# Elastic constant C33, shear modulus and mean nearest-neighbour distance computed for crystals that contain indium

Using UPET at the PET-MAD-S 1.6 level, we obtain the elastic constant C33, shear modulus and mean nearest-neighbour distance for 11 crystals that contain indium. The table below summarizes them.

```
crystal              C33 (GPa)  shear modulus (GPa)  mean nearest-neighbour distance (Å)
LiInSe2 (P3m1)              45                13.29                                 2.53
Al2GaInSb4 (P-4m2)          70                24.74                                 2.69
BaIn2P2 (P6_3/mmc)         101                31.53                                 2.77
ScAlIn4As6 (P3m1)          108                19.29                                 2.59
AlIn2AsP2 (P-3m1)          130                43.49                                 2.67
Ga2InSbP2 (P3m1)           132                30.08                                 2.47
Ga2In2SbAsP2 (P3m1)        132                29.43                                 2.50
GaInS3 (R-3)               139                27.46                                 2.44
LaScInN3 (I4mm)            188                68.60                                 2.22
AlGa2In3AsN5 (P3m1)        265                54.37                                 2.05
YSc2InN4 (P4mm)            265               119.68                                 2.23
```

Crystals with a larger mean nearest-neighbour distance mostly have a lower elastic constant C33. BaIn2P2 and LiInSe2 depart from the trend. With a mean nearest-neighbour distance of 2.77 Å, BaIn2P2 exceeds LiInSe2 (2.53 Å), yet the elastic constant C33 of BaIn2P2, 101 GPa, is higher than that of LiInSe2, 45 GPa. Averaged over the 3 crystals that contain nitrogen, the elastic constant C33 is 239 GPa. For the rest of the table it is 107 GPa.